### Calculated maximum atomic spin moment and density of states near the Fermi level for point defects in crystals that contain niobium

This table holds the maximum atomic spin moment and density of states near the Fermi level of 6 point defects in crystals that contain niobium, calculated with r2SCAN in the unnamed code.

```
crystal,crystal structure,defect,max. spin moment of an atom (μB),DOS within 0.4 eV of the Fermi level (states/eV per atom)
NbC,rock salt,"Mn-doped, cell of 32 atoms",3.243,0.39
TaNb2Co8Ni,Pmm2,12.5% Mn,2.746,0.58
NbVO4,I4_1md,16.7% W,1.599,0.22
TaNbC2,C2/m,"Cr-doped, cell of 32 atoms",2.244,0.32
Nb3Ir,Pm-3n,"Mn-doped, cell of 32 atoms",3.434,0.68
HfNb3Mo2N6,P3m1,"Cr-doped, cell of 48 atoms",2.512,0.33
```

Sorting by maximum atomic spin moment roughly sorts by density of states near the Fermi level too, since larger maximum atomic spin moments tend to come with higher densities of states near the Fermi level. An exception is Mn-doped NbC: its maximum atomic spin moment is larger than that of TaNb2Co8Ni with 12.5% Mn (3.243 μB against 2.746 μB), yet its density of states near the Fermi level is lower (0.39 states/eV per atom against 0.58 states/eV per atom). I get the highest density of states near the Fermi level for Mn-doped Nb3Ir, at 0.68 states/eV per atom, and the lowest density of states near the Fermi level for NbVO4 with 16.7% W, at 0.22 states/eV per atom.